Crystals of space group P4/mmm: density of states near the Fermi level, mean nearest-neighbour distance, density and formation energy

Below are density of states near the Fermi level, mean nearest-neighbour distance, density and formation energy for 7 crystals of space group P4/mmm. All values come from r2SCAN calculations run in VASP. Not every crystal here is known to exist outside calculations, and this kind of calculation does not show which ones can be made.

| crystal | DOS within 0.2 eV of the Fermi level (states/eV per atom) | mean nearest-neighbour distance (Å) | density (g/cm³) | formation energy (eV/atom) |
|---|---|---|---|---|
| ZrHf2NbN4 | 0.338 | 2.225 | 10.813 | -1.7837 |
| HfTi2NbN4 | 0.377 | 2.147 | 8.417 | -1.7698 |
| HfNbMo2N4 | 0.583 | 2.175 | 10.126 | -0.8929 |
| Na4MnSN2 | 0.244 | 2.266 | 2.853 | -0.3760 |
| In6Pd | 0.426 | 2.916 | 7.684 | -0.1530 |
| FePd3 | 0.660 | 2.660 | 10.832 | -0.1442 |
| HgPt | 0.259 | 2.894 | 18.506 | 0.0224 |

- A higher formation energy tends to come with a larger mean nearest-neighbour distance.
- HfTi2NbN4 and ZrHf2NbN4 go against this. HfTi2NbN4 has the higher formation energy (-1.7698 eV/atom against -1.7837 eV/atom), yet its mean nearest-neighbour distance, 2.147 Å, is smaller than that of ZrHf2NbN4, 2.225 Å.
- The largest mean nearest-neighbour distance belongs to In6Pd with 2.916 Å, the smallest mean nearest-neighbour distance to HfTi2NbN4 with 2.147 Å.